# Computed density, bulk modulus and longitudinal speed of sound for crystals of space group P-6m2 that contain nitrogen

The table lists the density, bulk modulus and longitudinal speed of sound of 6 crystals of space group P-6m2 that contain nitrogen, calculated with MACE-MPA-0 in MACE.

```
crystal,density (g/cm³),bulk modulus (GPa),longitudinal speed of sound (km/s)
TaCrMo2N4,10.033,370.0,7.61
Nb4VC2N3,7.500,356.2,8.50
NbCrMo2N4,8.242,388.3,8.69
Sc5Al3N8,3.554,169.8,8.70
Zr5Hf3N8,9.517,244.0,6.80
VCrMo2N4,7.833,381.4,8.94
```

Among these crystals, TaCrMo2N4 has the highest density (10.033 g/cm³) and Sc5Al3N8 the lowest density (3.554 g/cm³). Longitudinal speed of sound and density are negatively correlated in this set: crystals whose longitudinal speed of sound is higher mostly have a lower density. The trend does not hold for TaCrMo2N4 and Zr5Hf3N8. Although the longitudinal speed of sound of TaCrMo2N4, 7.61 km/s, is higher than that of Zr5Hf3N8, 6.80 km/s, the density of TaCrMo2N4 (10.033 g/cm³) is higher than that of Zr5Hf3N8 (9.517 g/cm³). A similar longitudinal speed of sound does not imply a similar density: NbCrMo2N4 and Sc5Al3N8 agree closely in longitudinal speed of sound (8.69 km/s and 8.70 km/s), yet their densities are 8.242 g/cm³ and 3.554 g/cm³.